For 15 crystals of space group P2/m that contain sulfur, we calculated the minimum direct gap, lattice parameter b and lattice parameter a with r2SCAN+D3(BJ), running VASP 6.6.1. Here is what came out.

| crystal | minimum direct gap (eV) | b (Å) | a (Å) |
|---|---|---|---|
| W2SeS3 | 1.6 | 3.2011 | 5.538 |
| PtSnS4 | 1.6 | 3.6090 | 5.556 |
| TiPtS4 | 0.8 | 3.4846 | 5.641 |
| ZrPtS4 | 1.1 | 3.6147 | 5.774 |
| HfPtS4 | 1.2 | 3.5892 | 5.777 |
| SiSeS | 1.1 | 3.3787 | 5.833 |
| ZrSnS4 | 1.0 | 3.6531 | 5.896 |
| HfSnS4 | 1.2 | 3.6292 | 5.917 |
| HfTiSe2S2 | 0.4 | 3.5798 | 5.973 |
| GeSeS | 0.4 | 3.5046 | 6.028 |
| HfSeS | 1.1 | 3.6808 | 6.076 |
| SnSeS | 1.3 | 3.7443 | 6.107 |
| PtSnTe2S2 | 0.5 | 3.8531 | 6.145 |
| GeSn3S8 | 1.4 | 3.5970 | 8.580 |
| ZrSn3S8 | 1.4 | 3.6571 | 8.629 |

Across these crystals, the minimum direct gap does not follow the lattice parameter a in any obvious direction.